For this part of the report we calculated the mean nearest-neighbour distance, effective electron mass, band gap and density of 15 crystals that contain oxygen using AM05 in VASP 6.6.1, and the results are collected in the table.

| crystal | structure | mean nearest-neighbour distance (Å) | electron mass (mₑ) | band gap (eV) | density (g/cm³) |
|---|---|---|---|---|---|
| ScPb2BiO6 | Fm-3m | 2.23 | 0.43 | 1.941 | 9.0 |
| AlBiO3 | cubic perovskite | 2.03 | 0.19 | 1.532 | 8.9 |
| PbZrO3 | cubic perovskite | 2.24 | 0.27 | 2.361 | 8.1 |
| ZrHfSn2O6 | R3m | 2.06 | 0.41 | 2.735 | 7.0 |
| LuYAl2O6 | Imm2 | 1.95 | 0.78 | 4.499 | 6.9 |
| HfTiGe2O6 | Fm-3m | 2.11 | 0.28 | 1.725 | 6.3 |
| YAlIn2O6 | R3 | 2.01 | 0.31 | 2.380 | 6.1 |
| LaYAl2O6 | Imm2 | 1.98 | 0.80 | 4.148 | 6.0 |
| SrTiIn2O6 | R32 | 2.00 | 1.06 | 1.799 | 5.7 |
| Mg2Zn3CdO6 | P31m | 1.99 | 0.22 | 1.288 | 5.0 |
| YV2GaO8 | I-4 | 1.81 | 3.01 | 1.814 | 5.0 |
| Si6GeSnO16 | Fmmm | 1.79 | 0.39 | 3.530 | 4.9 |
| SnO2 | P6_222 | 1.93 | 0.36 | 1.990 | 3.7 |
| Na2GeO3 | Cmc2_1 | 1.93 | 0.43 | 3.172 | 3.3 |
| CO2 | P6_222 | 1.39 | 1.19 | 6.185 | 3.0 |

The density ranges from 3.0 g/cm³ for CO2 up to 9.0 g/cm³ for ScPb2BiO6. In general, the density and the mean nearest-neighbour distance go up together, although not in every case. LuYAl2O6 and SrTiIn2O6 depart from this pattern. The density is higher for LuYAl2O6 (6.9 g/cm³) than for SrTiIn2O6 (5.7 g/cm³), yet the mean nearest-neighbour distance of LuYAl2O6, at 1.95 Å, is smaller than the 2.00 Å found for SrTiIn2O6. In general, AM05 gives band gaps that are smaller than what is measured.